### Volume per atom, formation energy and minimum direct gap of crystals that contain oxygen

For 8 crystals that contain oxygen, the volume per atom, formation energy and minimum direct gap were calculated with PBE. The program used was VASP. The table below shows the results. Unlike the other columns, the mean atomic mass is fixed by the formula and needs no calculation.

```
crystal             mean atomic mass (u)  volume per atom (Å³)  formation energy (eV/atom)  minimum direct gap (eV)
CaLaGaO4 (I4mm)                    44.67                 13.11                       -2.73                      3.7
KTaO3 (Amm2)                       53.61                 13.10                       -2.67                      2.8
TiGeO4 (Pnc2)                      30.75                 10.03                       -2.30                      2.6
TaAlSn2O6 (P4/mmm)                 54.13                 12.34                       -2.13                      1.2
LaTaN2O (Fmmm)                     72.77                 13.30                       -1.95                      0.8
MgZn4SnO6 (P3m1)                   41.71                 13.33                       -1.53                      0.6
CrCoO3 (R32)                       31.79                  9.22                       -1.51                      0.8
Cd2SnO4 (Imma)                     58.22                 14.67                       -1.32                      0.2
```

As a rule of thumb for this table, the larger the minimum direct gap, the lower the formation energy. Not every pair of crystals follows it. Compare CrCoO3 and MgZn4SnO6. CrCoO3 has the larger minimum direct gap, 0.8 eV against 0.6 eV. Its formation energy, however, is higher: -1.51 eV/atom against -1.53 eV/atom.

Of all crystals in the table, CaLaGaO4 has the largest minimum direct gap and Cd2SnO4 the smallest. Averaged over the 3 crystals that contain tin, the minimum direct gap is 0.7 eV. Averaged over the rest, it is 2.1 eV.